**Density of states near the Fermi level and bulk modulus for a set of crystals that contain lead**

This table contains 8 crystals that contain lead and their density of states near the Fermi level and bulk modulus, each calculated with PBEsol in the unnamed code.

\begin{tabular}{lrr}
\hline
crystal & DOS within 0.2 eV of the Fermi level (states/eV per atom) & bulk modulus (GPa) \\
\hline
Ti4HgPbC2 (P-6m2) & 0.407 & 140.36 \\
Si5Pb3 (Amm2) & 0.270 & 52.48 \\
GePb4 (R-3m) & 0.291 & 33.84 \\
Co2Sn3Pb (Fmm2) & 0.548 & 108.55 \\
Ta3Pb (Pm-3n) & 1.046 & 184.94 \\
NaAuPb (Fmmm) & 0.345 & 41.82 \\
ThPb (R-3m) & 0.836 & 69.34 \\
ZrPb2 (Cmcm) & 0.377 & 80.79 \\
\hline
\end{tabular}

In most cases, a higher bulk modulus goes with a higher density of states near the Fermi level. The tendency does not hold for Ti4HgPbC2 and ThPb. The bulk modulus of Ti4HgPbC2 is higher, 140.36 GPa against 69.34 GPa, but its density of states near the Fermi level, 0.407 states/eV per atom, is lower than that of ThPb, 0.836 states/eV per atom. The highest density of states near the Fermi level in the table belongs to Ta3Pb, at 1.046 states/eV per atom. The lowest density of states near the Fermi level belongs to Si5Pb3, at 0.270 states/eV per atom.